**Computed lattice parameter b, formation energy and mean nearest-neighbour distance for crystals of space group Imm2 that contain nitrogen**

The table below collects the lattice parameter b, formation energy and mean nearest-neighbour distance for 6 crystals of space group Imm2 that contain nitrogen, computed with PW91 in SIESTA 5.4.2. Unlike the other columns, the mean atomic mass follows from the formula alone.

```
crystal      b (Å)  formation energy (eV/atom)  mean atomic mass (u)  mean nearest-neighbour distance (Å)
TiTaN2      5.6039                     -1.5394                    64                                 2.20
TaVN2       5.5645                     -1.4027                    65                                 2.15
TaCrN2      5.5080                     -1.0336                    65                                 2.12
In7As2P3N2  4.1066                     -0.0792                    77                                 2.47
Ga7As2P3N2  3.7866                     -0.2775                    54                                 2.28
Al7As2P3N2  3.7511                     -0.6736                    33                                 2.24
```

- If we look down the lattice parameter b column, TiTaN2 has the largest lattice parameter b, 5.6039 Å, while Al7As2P3N2 has the smallest lattice parameter b, 3.7511 Å.
- On the whole, lattice parameter b and formation energy pull in opposite directions, in the sense that crystals whose lattice parameter b is larger mostly have a lower formation energy.
- Take In7As2P3N2 and Al7As2P3N2, though. The lattice parameter b of In7As2P3N2 is larger, 4.1066 Å to 3.7511 Å, but its formation energy, at -0.0792 eV/atom, is higher than the -0.6736 eV/atom of Al7As2P3N2.
- Split the table into the 3 crystals that contain tantalum and the others, and the mean lattice parameter b is 5.5588 Å for the first group and 3.8814 Å for the second.
- Here is a group trend. Moving one element down its column of the periodic table, the lattice parameter b grows each time: Al7As2P3N2 3.7511 Å, Ga7As2P3N2 3.7866 Å, In7As2P3N2 4.1066 Å.